We have now calculated the density of states near the Fermi level and work function for 10 sheets that contain tantalum, using PBEsol in GPAW, and the results are collected in the table. All geometries come from an earlier relaxation with PBE.

\begin{tabular}{lrr}
\hline
crystal & DOS within 0.2 eV of the Fermi level (states/eV per atom) & work function (eV) \\
\hline
TaTe2 & 0.73 & 4.5 \\
Ta3Se4S2 & 0.51 & 4.8 \\
ZrTaSe4 & 0.38 & 5.0 \\
TaMoTe4 & 0.74 & 5.0 \\
ScTaTe2Se2 & 0.28 & 5.1 \\
TaO2 & 0.69 & 5.2 \\
TaWSe4 & 0.54 & 5.4 \\
TaSnSe4 & 0.45 & 5.4 \\
Ta3Se2S4 & 0.76 & 5.8 \\
TaMoS4 & 0.44 & 6.0 \\
\hline
\end{tabular}

Across these crystals, the work function does not follow the density of states near the Fermi level in any obvious direction. Averaged over the 3 crystals that contain tellurium, the work function is 4.9 eV. The other crystals average 5.4 eV. Of the crystals in the table, TaMoS4 has the largest work function, at 6.0 eV, and TaTe2 the smallest, at 4.5 eV.